**Exercise: volume per atom and band gap for a set of crystals that contain tellurium**

We calculated the volume per atom and band gap for 12 crystals that contain tellurium with HSE12 in the unnamed code. The results are given in the table. The mean atomic mass needed no calculation of the kind described above, since it followed from the formula alone.

```
crystal      structure  volume per atom (Å³)  mean atomic mass (u)  band gap (eV)
CaTe         NiAs type                32.778                 83.84          2.733
Ga2Te5            I4/m                32.457                111.06          1.853
Mg3Te2Se          Immm                24.126                 67.85          1.377
Cu2HgSiTe4       I-42m                28.129                108.27          1.168
CuAgHgSiTe4        I-4                29.746                113.81          1.004
Ag2HgSiTe4       I-42m                31.541                119.35          0.952
Ca2ZnTe3        P6_322                29.935                 88.06          0.376
CaZnTe2          P-31m                28.429                 90.16          0.000
TeS3              R-3c                20.532                 55.95          0.000
CaZn5Te6         P-31m                25.224                 94.38          0.000
TeSe3             R-3c                24.073                 91.13          0.000
ZnTe         NiAs type                23.761                 96.49          0.000
```

The 4 crystals that contain zinc had a mean band gap of 0.094 eV, against 1.136 eV for the rest. On the whole, the volume per atom was larger where the band gap was larger. Comparing Mg3Te2Se with Ca2ZnTe3 gave a counterexample. The band gap of Mg3Te2Se, 1.377 eV, was larger than that of Ca2ZnTe3, 0.376 eV, whereas its volume per atom, 24.126 Å³, was smaller than the 29.935 Å³ found for Ca2ZnTe3.

Calculations of this kind did not show whether all of these crystals can be made, and some of them exist only on paper.